## Crystals that contain zinc: formation energy and volume per atom

The table below lists the formation energy and volume per atom of 6 crystals that contain zinc, calculated with LDA in VASP.

| crystal | structure | formation energy (eV/atom) | volume per atom (Å³) |
|---|---|---|---|
| ZnGeN2 | Pna2_1 | -0.513 | 11.0 |
| ZnSiSbAs | I2_12_12_1 | -0.026 | 23.7 |
| Zn2GeSnAs4 | I-4 | -0.134 | 23.2 |
| ZnCd3Se2S2 | Cmm2 | -0.634 | 24.1 |
| ZnIn2GeO6 | P-6m2 | -1.785 | 11.6 |
| ZnCo2Au | C2/m | 0.141 | 12.4 |

The largest volume per atom here is that of ZnCd3Se2S2, 24.1 Å³, and the smallest is found for ZnGeN2, 11.0 Å³. Knowing the volume per atom of a crystal in this table tells us little about its formation energy.